# Volume per atom, minimum direct gap and density for a set of crystals that contain tellurium

Using VASP at the HSE06 level, we obtained the volume per atom, minimum direct gap and density of 13 crystals that contain tellurium, as listed below.

```
crystal       structure  volume per atom (Å³)  minimum direct gap (eV)  density (g/cm³)
Cd3PbTe4          P-43m                 38.43                    2.052            5.697
CdTe        zinc blende                 35.33                    1.505            5.640
MgTe           P4_2/mnm                 35.17                    3.276            3.586
BeHg2PbTe4          R3m                 34.42                    0.943            6.802
Sn2PbTe3          P-3m1                 32.88                    0.524            6.965
KLiCdTe2          I-4m2                 31.70                    2.194            4.334
GaCuHg2Te4          I-4                 31.17                    0.564            6.959
AlAgTe2           I-42d                 30.79                    2.074            5.260
K3TeF             Pm-3m                 29.61                    3.286            2.960
AlGaCu2Te4           Pc                 27.64                    1.522            5.514
Ga2TeSe            Ima2                 26.02                    0.514            5.520
Ga2Au2TeS3           C2                 23.75                    1.617            6.618
In2Cu2TeS3           C2                 23.65                    1.177            5.095
```

The minimum direct gap ranges from 0.514 eV for Ga2TeSe to 3.286 eV for K3TeF. With few exceptions, the density is lower where the minimum direct gap is larger. One departure from this trend involves Cd3PbTe4 and In2Cu2TeS3: although the minimum direct gap of Cd3PbTe4 is larger (2.052 eV versus 1.177 eV), its density, 5.697 g/cm³, is higher than that of In2Cu2TeS3, 5.095 g/cm³. A mean minimum direct gap of 1.054 eV is found for the 4 crystals that contain gallium, and one of 1.892 eV for all others. Some of these crystals exist only on paper, and calculations of this kind cannot tell whether all of them can be made.